Here we have 17 crystals that contain aluminium. Their Poisson's ratio and bulk modulus were computed with EAM, using LAMMPS.

```
crystal             Poisson's ratio  bulk modulus (GPa)
AlCo3 (Cu3Au type)            0.177               200.8
AlCo (CsCl type)              0.223               156.9
AlAgPt2Mo12 (P2/m)            0.302               233.9
AlW2Mo3 (Pm)                  0.304               216.2
Al3Cu4 (C2/m)                 0.336               147.8
TaAlWMo (F-43m)               0.351               205.7
AlCuWMo (F-43m)               0.351               137.3
Al5Cu (Pmmn)                  0.353               120.5
Al2Ni5Pt (I4/mmm)             0.356               127.2
AlAg3 (Cu3Au type)            0.356                95.9
AlCuAg2 (C2/c)                0.356               122.2
Al2CoPd6 (Cm)                 0.362               155.0
TiAl5 (P-3m1)                 0.366                76.1
AlAg (P-3m1)                  0.370                92.4
TaAl10Cu (R-3)                0.371                82.6
AlPd7 (Fm-3m)                 0.378               172.6
MgAl7 (P-6m2)                 0.408                84.2
```

Looking at the Poisson's ratio, MgAl7 sits at the top with 0.408, while AlCo3 is at the bottom with 0.177. As a rule, crystals with a higher Poisson's ratio here have a lower bulk modulus, though not every pair follows it. Look at AlPd7 and Al5Cu to see that the rule is not strict: AlPd7 has a higher Poisson's ratio (0.378 against 0.353), but a higher bulk modulus (172.6 GPa against 120.5 GPa). These calculations say nothing about whether every crystal here can actually be made. Some are known only on paper.